### Defect formation energy and gap between filled and empty levels of sulfur vacancies

The table below lists defect formation energy and gap between filled and empty levels for 13 sulfur vacancies, calculated with rev-vdW-DF2 in VASP.

| crystal | crystal structure | defect | defect formation energy (eV) | gap between filled and empty levels (eV) |
|---|---|---|---|---|
| NiPS3 | C2/m | S vacancy (site 1 of 2), cell of 29 atoms | 1.182 | 0.000 |
| Mo2TeSeS2 | P3m1 | S vacancy (site 1 of 2), cell of 23 atoms | 3.547 | 0.000 |
| TiSnSeS3 | P3m1 | S vacancy (site 2 of 6), cell of 35 atoms | 1.526 | 0.000 |
| PtSnSe3S | Pm | S vacancy (next to 2 Pt and 1 Sn), cell of 23 atoms | 2.002 | 0.000 |
| Mo4Se3S5 | P3m1 | S vacancy (site 1 of 5), cell of 35 atoms | 3.286 | 0.021 |
| Ge2TeS | R3m | S vacancy, cell of 27 atoms | 2.453 | 0.057 |
| W2Te2SeS | P3m1 | S vacancy, cell of 23 atoms | 4.041 | 0.083 |
| WMoTeS3 | P3m1 | S vacancy (site 1 of 3), cell of 23 atoms | 3.507 | 0.116 |
| W3Se2S4 | Cm | S vacancy (site 3 of 4), cell of 26 atoms | 3.430 | 0.626 |
| Al2SeS | P-6m2 | S vacancy, cell of 31 atoms | 3.919 | 0.673 |
| ZnIn2S4 | R3m | S vacancy (next to 3 In and 1 Zn), cell of 27 atoms | 1.824 | 0.681 |
| SbSI | Pnma | S vacancy, cell of 23 atoms | 1.584 | 1.368 |
| SiS2 | Ibam | S vacancy, cell of 35 atoms | 2.541 | 2.511 |

The defect formation energy is highest for the S vacancy in W2Te2SeS, with 4.041 eV, and lowest for the S vacancy in NiPS3, with 1.182 eV. In this table I see no clear relation between defect formation energy and gap between filled and empty levels. Among the 3 crystals that contain tungsten, the mean defect formation energy is 3.659 eV, compared with 2.386 eV for the remaining ones.

All defects are taken as neutral. Their energies refer to atoms exchanged with the pure elements.